The table reports net spin moment per atom, volume per atom and density for 15 crystals that contain nickel. These values were not measured but calculated, with PBEsol in the unnamed plane-wave code.

| crystal | net moment per atom (μB) | volume per atom (Å³) | density (g/cm³) |
|---|---|---|---|
| NiF2 (rutile) | 0.000 | 10.9 | 4.920 |
| ZnNi2O4 (I4_1/a) | 0.285 | 9.7 | 6.047 |
| Fe4Ni3 (C2/m) | 1.663 | 11.0 | 8.581 |
| MnCoNi6 (R-3m) | 1.008 | 10.7 | 9.026 |
| Fe2Co3Ni2Pd (Pmmm) | 1.460 | 11.2 | 9.518 |
| Co3NiCu8Ag4 (P3m1) | 0.331 | 12.6 | 9.688 |
| Mn2CoNi12Pt (I4/mmm) | 0.976 | 11.0 | 10.107 |
| Fe5Co2Ni2Pt (P4mm) | 1.840 | 11.5 | 10.282 |
| NiPd (Imma) | 0.552 | 12.7 | 10.807 |
| Mn2Ni5Pt (P4/mmm) | 1.173 | 11.5 | 10.823 |
| Ni3Pd4 (R-3m) | 0.501 | 13.0 | 10.987 |
| Fe2Co3Ni2Pt (Pmmm) | 1.472 | 11.3 | 11.081 |
| Fe2Ni2Ir (R-3m) | 1.172 | 11.6 | 12.017 |
| Mn3FeNi7Pt5 (P2) | 1.160 | 12.4 | 13.450 |
| FeCoNi4Pt3 (Cm) | 0.926 | 12.2 | 14.146 |

For the crystals considered here, density and net spin moment per atom vary largely independently of each other. Values of the net spin moment per atom range from 0.000 μB for NiF2 to 1.840 μB for Fe5Co2Ni2Pt.